**Table of maximum zone-centre phonon frequency without LO shift and volume per atom for crystals of four elements**

Calculated maximum zone-centre phonon frequency without LO shift and volume per atom are given for 8 crystals of four elements. The calculations used PET-OMat-S and were run in UPET.

```
crystal             max. phonon at Γ, no LO shift (cm⁻¹)  volume per atom (Å³)
Ca2ZrPbO6 (P4/mmm)                                   776                  14.7
RbZr2FeO6 (Amm2)                                     775                  14.7
NbIr2MoO8 (Pm)                                       736                  11.6
Ba2CdHgO4 (P4/mmm)                                   584                  21.8
K2NaWF6 (Fm-3m)                                      529                  16.6
La4MnS6O (P6_3mc)                                    358                  22.4
CaMgAsBr (Pmm2)                                      330                  33.4
Pd5PtSiGe2 (Pm)                                      323                  15.2
```

A higher maximum zone-centre phonon frequency without LO shift mostly goes with a smaller volume per atom in this set. Ba2CdHgO4 and Pd5PtSiGe2 do not follow this tendency. Ba2CdHgO4 has the higher maximum zone-centre phonon frequency without LO shift (584 cm⁻¹ against 323 cm⁻¹), but its volume per atom (21.8 Å³) is larger than that of Pd5PtSiGe2 (15.2 Å³).

Calculations of this type do not show that all of these crystals can be made. Some have not been made and exist only on paper.